**Survey of mean nearest-neighbour distance, electron affinity and net spin moment per atom across sheets that contain cobalt**

Calculations with rev-vdW-DF2 in VASP 6.6.1 provided the mean nearest-neighbour distance, electron affinity and net spin moment per atom of 6 sheets that contain cobalt, which are presented in the following table.

\begin{tabular}{lrrrr}
\hline
crystal & form & mean nearest-neighbour distance (Å) & electron affinity (eV) & net moment per atom (μB) \\
\hline
CoBr2 & parallel, Br over a deeper Br & 2.57 & 5.986 & 1.000 \\
CdCoCl4 & 2 layers & 2.48 & 6.271 & 0.500 \\
CoCl2 & parallel, Cl over a deeper Cl & 2.42 & 6.281 & 1.000 \\
CrCoS2Br2 & single layer & 2.35 & 5.744 & 0.501 \\
CoAs2PCl2 & 2 layers & 2.23 & 4.979 & 0.167 \\
FeCoP2S6 & single layer & 2.11 & 5.186 & 0.500 \\
\hline
\end{tabular}

With a mean nearest-neighbour distance of 2.57 Å, CoBr2 stands at the top of the set. FeCoP2S6 stands at the bottom, with 2.11 Å. For most pairs of crystals in the table, the one with the larger electron affinity also has the larger mean nearest-neighbour distance. CoCl2 and CoBr2 go against this tendency. CoCl2 has the larger electron affinity of the two (6.281 eV against 5.986 eV). Yet its mean nearest-neighbour distance is smaller: 2.42 Å against 2.57 Å.